This table contains 15 crystals of three elements with their linear thermal expansion coefficient at 300 K, minimum optical phonon frequency and heat capacity at 300 K, calculated with PET-OMAD-S in UPET.

| crystal | linear thermal expansion at 300 K (×10⁻⁶/K) | min. optical phonon at Γ (cm⁻¹) | isobaric heat capacity at 300 K (J/(K·mol of atoms)) |
|---|---|---|---|
| AlAgSe2 (I-42d) | 7.05 | 22.8 | 23.29 |
| Ga2InSb3 (I-4m2) | 6.27 | 41.4 | 24.07 |
| Ba5Se4S (Immm) | 14.64 | 46.0 | 24.91 |
| MgZn2Se3 (I-4m2) | 6.53 | 60.1 | 23.55 |
| Ga3AsP2 (Imm2) | 4.83 | 80.3 | 22.47 |
| Al2CuAu (P2/m) | 21.95 | 91.2 | 24.62 |
| MgCdAg2 (Heusler) | 22.57 | 92.3 | 25.23 |
| TaWN (P4/nmm) | 4.56 | 108.3 | 20.83 |
| MgSiS3 (R-3) | 9.85 | 149.6 | 21.70 |
| NaTiS2 (R-3m) | 15.59 | 151.8 | 23.12 |
| Ti3AlB (Pm-3m) | 7.34 | 198.0 | 20.70 |
| TiSi2C3 (I-4m2) | 2.38 | 205.4 | 15.54 |
| HfTiN2 (P4/mmm) | 5.50 | 206.6 | 19.29 |
| VSiGe (I4mm) | 10.07 | 219.3 | 22.53 |
| TaV2N3 (R32) | 5.40 | 283.5 | 17.85 |

A higher heat capacity at 300 K mostly goes with a lower minimum optical phonon frequency. MgCdAg2 departs from the tendency relative to AlAgSe2: heat capacity at 300 K 25.23 J/(K·mol of atoms) against 23.29 J/(K·mol of atoms), minimum optical phonon frequency 92.3 cm⁻¹ against 22.8 cm⁻¹. Its minimum optical phonon frequency is thus higher although its heat capacity at 300 K is higher. Minimum optical phonon frequency: maximum 283.5 cm⁻¹ for TaV2N3, minimum 22.8 cm⁻¹ for AlAgSe2. The 3 crystals that contain selenium have a mean minimum optical phonon frequency of 43.0 cm⁻¹. For the others, the mean is 152.3 cm⁻¹. For Ga3AsP2 and VSiGe, heat capacity at 300 K is nearly the same, 22.47 J/(K·mol of atoms) and 22.53 J/(K·mol of atoms). Minimum optical phonon frequency, at 80.3 cm⁻¹ and 219.3 cm⁻¹, is clearly different.